## Results for point defects in crystals that contain hafnium: density of states near the Fermi level and substitution energy

Listed here are density of states near the Fermi level and substitution energy for 10 point defects in crystals that contain hafnium. They were obtained from calculations with Quantum ESPRESSO at the PBEsol level.

```
crystal	crystal structure	defect	DOS within 0.4 eV of the Fermi level (states/eV per atom)	substitution energy (eV)
Zr2Hf2C3N	R-3m	Bi-doped, cell of 32 atoms	0.142	6.8
Hf2TiC2N	I4mm	Zr-doped, cell of 30 atoms	0.237	0.1
Hf3InN4	Pm-3m	Sn-doped, cell of 32 atoms	0.282	0.9
Hf2TiN3	I4/mmm	Nb-doped, cell of 30 atoms	0.355	1.4
Hf2GaSb3	P-4m2	Ge-doped, cell of 24 atoms	0.357	0.0
ZrHfTiN3	P3m1	Mo-doped, +3% biaxial strain in the (0001) plane, cell of 24 atoms	0.361	2.7
ZrHfTi2N4	I4/mmm	Ta-doped, cell of 32 atoms	0.414	1.4
Hf2S	P6_3/mmc	C-doped, cell of 24 atoms	0.430	2.7
HfGaNi	P-62m	Li-doped, cell of 27 atoms	0.492	1.7
Hf4Al3	P6/mmm	Cd-doped, cell of 28 atoms	0.503	0.8
```

No clear relation between the substitution energy and the density of states near the Fermi level is apparent in this table. Averaged over the 6 crystals that contain nitrogen, the density of states near the Fermi level is 0.298 states/eV per atom, against 0.446 states/eV per atom for the remaining crystals. Cd-doped Hf4Al3 has the highest density of states near the Fermi level in this set (0.503 states/eV per atom). The lowest value is that of Bi-doped Zr2Hf2C3N (0.142 states/eV per atom).

Only neutral defects are considered. Atoms are exchanged with the pure elements.